The table below lists the maximum atomic spin moment and formation energy of 10 crystals that contain aluminium. All values were calculated with PBEsol in Quantum ESPRESSO.

| crystal | max. spin moment of an atom (μB) | formation energy (eV/atom) |
|---|---|---|
| Mn3ZnAl5Cu3 (P4mm) | 2.3 | −0.2027 |
| MnAlCuSn (P4mm) | 2.5 | 0.0383 |
| MnAlIn2O6 (P-3m1) | 3.0 | −2.0167 |
| Cr2AlCuTe6 (R3) | 2.7 | −0.1349 |
| V2AlGaO6 (R3) | 1.5 | −2.3739 |
| La3TiAl2O9 (P4/mmm) | 0.3 | −3.3562 |
| AlCoNiPt (P4mm) | 1.3 | −0.3098 |
| CrAl2N3 (Pmmn) | 1.9 | −1.0546 |
| Al2CuO4 (spinel) | 0.6 | −2.3219 |
| ZnAl4CuO8 (F-43m) | 0.6 | −2.5092 |

Of the crystals in the table, MnAlIn2O6 had the largest maximum atomic spin moment, at 3.0 μB, and La3TiAl2O9 the smallest, at 0.3 μB. In most cases, a higher formation energy was accompanied by a larger maximum atomic spin moment. An exception to this tendency was Mn3ZnAl5Cu3: its formation energy was higher than that of MnAlIn2O6 (−0.2027 eV/atom against −2.0167 eV/atom), yet its maximum atomic spin moment was smaller (2.3 μB against 3.0 μB).

Whether all of these crystals could be prepared was not shown by the calculations, and several existed only in theory.